Formation energy and mean nearest-neighbour distance in a set of crystals of space group Pm

The formation energy and mean nearest-neighbour distance shown below were not measured but calculated, with PBE in GPAW, for 19 crystals of space group Pm.

| crystal | formation energy (eV/atom) | mean nearest-neighbour distance (Å) |
|---|---|---|
| NiPt2IrSi4 | −0.62 | 2.398 |
| Zn2Hg2SeS3 | −0.44 | 2.451 |
| AlGaIn2Sb2As2 | −0.19 | 2.602 |
| Si5Sn2Pb | 0.19 | 2.466 |
| CoPd3Si2Ge2 | −0.45 | 2.405 |
| Hf3Ti5Si8 | −0.77 | 2.524 |
| ScBiSb2Te4Se2 | −0.49 | 2.858 |
| Si14GeC | 0.10 | 2.263 |
| TaNbV2O10 | −2.46 | 1.783 |
| Ga2In2Sb3As | −0.14 | 2.676 |
| CoPt3Ge4 | −0.42 | 2.454 |
| Si7SnC8 | −0.06 | 1.907 |
| ZrSi2Ge4Pb | 0.07 | 2.571 |
| Al3In3Co2Au2 | −0.20 | 2.564 |
| GaIn2Sb2As | −0.17 | 2.666 |
| Si3Ge5C4 | 0.45 | 1.949 |
| Li2Sb2SeS3 | −0.65 | 2.534 |
| Zr2HfTi3H6 | −0.37 | 1.920 |
| NiPdPt2Ge4 | −0.43 | 2.470 |

Knowing the formation energy of a crystal in this table does not tell us much about its mean nearest-neighbour distance, since the two show no clear relation here. Of all the crystals listed, Si3Ge5C4 has the highest formation energy (0.45 eV/atom) and TaNbV2O10 the lowest (−2.46 eV/atom).